The table lists the distance to the site's neighbours, substitution energy and change in volume per atom of 16 sulfur-doped crystals. All values come from calculations with PET-MAD-S 1.6 in UPET.

\begin{tabular}{lrrrrr}
\hline
crystal & crystal structure & defect & mean distance to neighbours (Å) & substitution energy (eV) & change in volume (\%) \\
\hline
In2AsP & Cm & S-doped, cell of 24 atoms & 2.6768 & -0.491 & 0.548 \\
In3P2N & P3m1 & S-doped, cell of 24 atoms & 2.6668 & -2.274 & 4.303 \\
AlP & NiAs type & S-doped, cell of 48 atoms & 2.5717 & -1.494 & -0.200 \\
Ga2AsN & R3m & S-doped, cell of 28 atoms & 2.5110 & -1.473 & 4.727 \\
Hf2Ta3C5 & R-3m & S-doped, cell of 30 atoms & 2.4907 & -0.318 & 2.403 \\
Al4GaAs5 & Imm2 & S-doped, cell of 30 atoms & 2.4770 & -0.548 & -0.493 \\
MoP & WC type & S-doped, cell of 36 atoms & 2.4542 & 0.492 & 0.057 \\
Zn2Si2As3P & C2 & S-doped, cell of 32 atoms & 2.4335 & 0.141 & 0.296 \\
Hf2Ti4C3N3 & C2 & S-doped, cell of 36 atoms & 2.3841 & 1.784 & 2.691 \\
MoN & P6\_3/mmc & S-doped, cell of 32 atoms & 2.3418 & 1.462 & 3.133 \\
TiN & rock salt & S-doped, cell of 32 atoms & 2.3290 & 2.805 & 3.494 \\
Li3Zr2Ir3B & R3m & S-doped, cell of 36 atoms & 2.2857 & 0.135 & 1.203 \\
Ti8C5 & R-3m & S-doped, cell of 26 atoms & 2.2728 & 0.098 & 2.420 \\
Mn2B & I4/mcm & S-doped, cell of 24 atoms & 2.2147 & 1.700 & 1.986 \\
HgP4 & P2\_1/c & S-doped, cell of 30 atoms & 2.1537 & 0.324 & 0.380 \\
B2PN & P3m1 & S-doped, cell of 48 atoms & 1.8683 & 0.562 & 0.173 \\
\hline
\end{tabular}

No crystal here exceeds S-doped In2AsP in distance to the site's neighbours (2.6768 Å), and none falls below S-doped B2PN (1.8683 Å). The table shows a tendency for the distance to the site's neighbours to be smaller when the substitution energy is higher. Against the trend, the distance to the site's neighbours of S-doped Hf2Ti4C3N3 is larger than that of S-doped HgP4, 2.3841 Å against 2.1537 Å, although its substitution energy is higher, 1.784 eV against 0.324 eV. A further exception involves S-doped MoP and S-doped Ti8C5: S-doped MoP has the higher substitution energy (0.492 eV against 0.098 eV), yet its distance to the site's neighbours of 2.4542 Å is larger than the 2.2728 Å of S-doped Ti8C5. Each defect is neutral, and its energy counts atoms as exchanged with the pure elements.